This table contains calculated values of the distance to the site's neighbours and change in volume per atom for 17 point defects in crystals that contain silicon. The calculations were made with SevenNet-0 in SevenNet 0.13.0.

| crystal | crystal structure | defect | mean distance to neighbours (Å) | change in volume (%) |
|---|---|---|---|---|
| SrAl2Si2 | P-3m1 | Y-doped, cell of 30 atoms | 3.06 | -2.312 |
| HfPdSi | Pnma | 25% Ta | 3.02 | -1.903 |
| Ti3Ta2Si3 | Ama2 | Al-doped, cell of 32 atoms | 2.78 | 0.625 |
| ZrHfTi2Si4 | Pm | 6.25% In | 2.77 | 1.792 |
| ZrTi3Si4 | Pm | Na-doped, −2.4% biaxial strain in the (100) plane, cell of 32 atoms | 2.75 | 0.390 |
| Si5Ge4Sn3 | P3m1 | Sb-doped, cell of 36 atoms | 2.63 | 1.440 |
| NiRuSi2 | Pmn2_1 | 6.25% Al | 2.54 | 0.396 |
| NiPt4Si5 | P3m1 | 20% Al | 2.53 | 0.796 |
| SiGe2Sn | P-4m2 | P-doped, cell of 32 atoms | 2.48 | -0.584 |
| SrSiO3 | cubic perovskite | Se-doped, cell of 40 atoms | 2.43 | 10.208 |
| SiGe2C | R3m | Sb-doped, cell of 28 atoms | 2.24 | 2.010 |
| TiSiC2 | P3m1 | Nb-doped, cell of 32 atoms | 2.07 | 0.677 |
| Si3Ge3N8 | Pm | 12.5% O | 1.94 | 2.622 |
| SiGeO4 | Cmmm | 12.5% N, +2% biaxial strain in the (001) plane | 1.90 | 1.038 |
| Si3GeO8 | C2 | Al-doped, cell of 24 atoms | 1.74 | 7.732 |
| ZrHfSi2O8 | I-4m2 | Ge-doped, cell of 36 atoms | 1.74 | 1.345 |
| SiO2 | I-42d | N-doped, cell of 24 atoms | 1.68 | 2.892 |

The largest change in volume per atom in the table is found for Se-doped SrSiO3 (10.208 %), the smallest for Y-doped SrAl2Si2 (-2.312 %). Where the change in volume per atom is larger, the distance to the site's neighbours is usually smaller.

This does not hold for Se-doped SrSiO3 and Ge-doped ZrHfSi2O8. The change in volume per atom of Se-doped SrSiO3 is larger, 10.208 % against 1.345 %, while its distance to the site's neighbours is larger, 2.43 Å against 1.74 Å. In addition, ZrHfTi2Si4 with 6.25% In deviates from the tendency when compared with P-doped SiGe2Sn. Its change in volume per atom is larger (1.792 % compared with -0.584 %), whereas its distance to the site's neighbours is larger than that of P-doped SiGe2Sn (2.77 Å compared with 2.48 Å). A mean change in volume per atom of 4.643 % is found for the 5 crystals that contain oxygen, compared with 0.496 % for the rest.